Calculated data: distance to the site's neighbours and change in volume per atom of 9 point defects in crystals that contain oxygen. Method: SevenNet-l3i5+D3(BJ). Program: SevenNet.

| crystal | crystal structure | defect | mean distance to neighbours (Å) | change in volume (%) |
|---|---|---|---|---|
| Sr2ZrTiO6 | I4/m | La-doped, cell of 40 atoms | 2.81 | 0.166 |
| ScInCu2O4 | P-3m1 | 6.25% N | 1.81 | 0.269 |
| TiSnO4 | Cmmm | Zr-doped, cell of 24 atoms | 2.10 | 2.957 |
| AlGaO3 | R32 | 16.7% N | 2.00 | 1.536 |
| Li2ScInO4 | I-4m2 | Zn-doped, cell of 32 atoms | 2.16 | 0.712 |
| SrRu2O6 | P-31m | F-doped, cell of 27 atoms | 2.17 | 0.839 |
| ZrO2 | rutile | 6.25% F, +1% biaxial strain in the (001) plane | 2.30 | 1.084 |
| ScNbO4 | P2/c | 25% V | 1.93 | -2.289 |
| Sr2ZrHfO6 | I4/m | H-doped, cell of 30 atoms | 2.10 | 0.244 |

For change in volume per atom, the top value is 2.957 %, for Zr-doped TiSnO4. The bottom value is -2.289 %, for ScNbO4 with 25% V. In this table, distance to the site's neighbours and change in volume per atom show no clear relation. Split the table by whether the crystals contain scandium. The 3 that do have a mean change in volume per atom of -0.436 %. The others average 1.138 %.